### Calculated formation energy, band gap and effective electron mass for crystals that contain cadmium

The table below lists formation energy, band gap and effective electron mass for 15 crystals that contain cadmium. All values were calculated with r2SCAN+D3(BJ) in GPAW 26.7.0.

\begin{tabular}{lrrrr}
\hline
crystal & structure & formation energy (eV/atom) & band gap (eV) & electron mass (mₑ) \\
\hline
CdHgSeS & P3m1 & -0.5149 & 0.3 & 0.04 \\
K2CdH2Br2 & P4/mmm & -1.0000 & 0.8 & 0.48 \\
MgCdPI & P3m1 & -0.6067 & 0.8 & 0.12 \\
CdSe & wurtzite & -0.7289 & 1.1 & 0.10 \\
CdTe & wurtzite & -0.5197 & 1.3 & 0.10 \\
Be2Cd2TeSe3 & Pmm2 & -0.6595 & 1.4 & 0.17 \\
CdS & wurtzite & -0.8461 & 1.6 & 0.16 \\
Zn2CdS3 & P3m1 & -0.9465 & 2.0 & 0.18 \\
Cd2SO4 & P2/c & -1.2850 & 2.1 & 0.37 \\
Cd2I3Cl & R-3m & -1.0570 & 2.4 & 0.45 \\
K2CdI2F2 & P4/mmm & -2.1354 & 3.1 & 0.40 \\
ZnCdBr2Cl2 & Cm & -1.2806 & 3.8 & 0.33 \\
RbKCd2F6 & Fm-3m & -2.6995 & 3.8 & 0.46 \\
Cs2CdCl2F2 & P4/mmm & -2.3628 & 4.1 & 0.49 \\
Zn3CdCl8 & R-3m & -1.3732 & 4.7 & 0.38 \\
\hline
\end{tabular}

Zn3CdCl8 comes out with the largest band gap, 4.7 eV. At the other end is CdHgSeS, with 0.3 eV. Crystals with a higher formation energy mostly have a smaller band gap. It is a tendency, not a strict rule. Against this, Be2Cd2TeSe3 has a higher formation energy than K2CdH2Br2 (−0.6595 eV/atom against −1.0000 eV/atom). Its band gap, 1.4 eV, is larger than that of K2CdH2Br2, 0.8 eV. 4 crystals in the table contain chlorine. Their mean band gap is 3.8 eV, against 1.7 eV for the others. Moving one element down its group, we get CdS 1.6 eV, CdSe 1.1 eV, CdTe 1.3 eV. The band gap neither rises nor falls throughout.

Whether every crystal here can be made is a separate question. These calculations do not answer it, and some of the crystals exist only on paper.